The following 21 point defects in crystals that contain gallium were calculated with PBE. The program was VASP. The table shows their change in volume per atom, maximum gap near the Fermi level and distance to the site's neighbours.

| crystal | crystal structure | defect | change in volume (%) | max. gap near the Fermi level (eV) | mean distance to neighbours (Å) |
|---|---|---|---|---|---|
| GaBO3 | R-3c | 4.17% N | 0.556 | 2.196 | 1.4632 |
| Al2Ga2GeO8 | C2/m | N-doped, cell of 26 atoms | 0.937 | 1.556 | 1.8455 |
| Al5GaN6 | P3m1 | 16.7% C | 2.854 | 1.948 | 2.0133 |
| Nb3Ga3N8 | Pm | Zn-doped, cell of 28 atoms | 0.000 | 1.530 | 2.0533 |
| GaAlN2 | P3m1 | Sc-doped, cell of 48 atoms | 1.448 | 2.504 | 2.0560 |
| Al2GaInN4 | P-42m | 12.5% Zn | 1.010 | 1.548 | 2.0620 |
| GaInO3 | R-3 | Zn-doped, cell of 40 atoms | 0.516 | 1.253 | 2.1098 |
| ScGa2InO6 | R3 | 12.5% Sn | 2.530 | 2.222 | 2.1500 |
| InGaZnO4 | R3m | 6.25% F | 2.258 | 1.033 | 2.2138 |
| ScAlGaN3 | P3m1 | 16.7% S | 11.057 | 1.472 | 2.3823 |
| GaP | zinc blende | 12.5% Ge | 1.862 | 0.833 | 2.4276 |
| Ga3In3AsP5 | Cm | 16.7% Zn | −2.412 | 0.529 | 2.4361 |
| Al5GaAsP5 | Cm | 6.67% S | −0.441 | 1.500 | 2.4503 |
| Ga3AlAs4 | Pm | 16.7% Zn | −0.450 | 0.470 | 2.4642 |
| GaAlP2 | P-4m2 | Mg-doped, cell of 24 atoms | 1.463 | 1.423 | 2.5114 |
| GaIn2P3 | P3m1 | Mg-doped, cell of 24 atoms | −0.783 | 0.522 | 2.5134 |
| Al2Ga2AsP3 | Amm2 | 25% Cd | 2.690 | 1.037 | 2.5208 |
| AlGa3P4 | P-43m | 8.33% Hg | 1.253 | 1.415 | 2.5262 |
| AlGa2P3 | C222 | Cd-doped, cell of 24 atoms | 1.750 | 1.305 | 2.5332 |
| AlGaAg2Te4 | I-4 | Si-doped, cell of 32 atoms | 0.522 | 0.331 | 2.6191 |
| Ga6AsP5 | R3 | Pb-doped, cell of 24 atoms | 3.865 | 0.498 | 2.7039 |

At the top of the range lies Sc-doped GaAlN2, with a maximum gap near the Fermi level of 2.504 eV. At the bottom lies Si-doped AlGaAg2Te4, with 0.331 eV. Crystals with a larger distance to the site's neighbours tend to have a smaller maximum gap near the Fermi level. The rule is not strict. Compare AlGa3P4 with 8.33% Hg and Ga3In3AsP5 with 16.7% Zn. The distance to the site's neighbours of AlGa3P4 with 8.33% Hg is larger, at 2.5262 Å against 2.4361 Å. Yet its maximum gap near the Fermi level is larger: 1.415 eV against 0.529 eV. In distance to the site's neighbours, Mg-doped GaAlP2 and Mg-doped GaIn2P3 are nearly alike, at 2.5114 Å and 2.5134 Å. In maximum gap near the Fermi level they differ clearly, at 1.423 eV and 0.522 eV. The 5 crystals that contain nitrogen have a mean maximum gap near the Fermi level of 1.800 eV. For the others, the mean is 1.133 eV.